# Crystals of space group R32 that contain oxygen compared by volume per atom, density and band gap

Using PBEsol in the unnamed code, we computed the volume per atom, density and band gap of 8 crystals of space group R32 that contain oxygen. The table summarizes what came out.

```
crystal     volume per atom (Å³)  density (g/cm³)  band gap (eV)
LaLuFe2O6                  10.74            8.061          0.000
CuSnO3                     11.25            6.800          0.000
Zn5CdO6                    11.93            6.207          0.538
MgSnO3                     11.31            5.607          2.304
LuAl2BO6                    9.34            5.966          3.155
RbBe2BO3F2                 12.58            2.937          6.046
CsBe2BO3F2                 13.55            3.374          6.050
KBe2BO3F2                  11.87            2.393          6.143
```

The table shows an inverse tendency between band gap and density. A larger band gap mostly comes with a lower density. A counterexample: LuAl2BO6 (band gap 3.155 eV, density 5.966 g/cm³) and MgSnO3 (band gap 2.304 eV, density 5.607 g/cm³). The band gap of LuAl2BO6 is larger, yet its density is higher. Group the rows into the 3 crystals that contain beryllium and the rest. The first group has a mean band gap of 6.080 eV, the second a mean of 1.199 eV. Calculations of this kind do not tell us whether all of these crystals can be made, and some of them exist only on paper.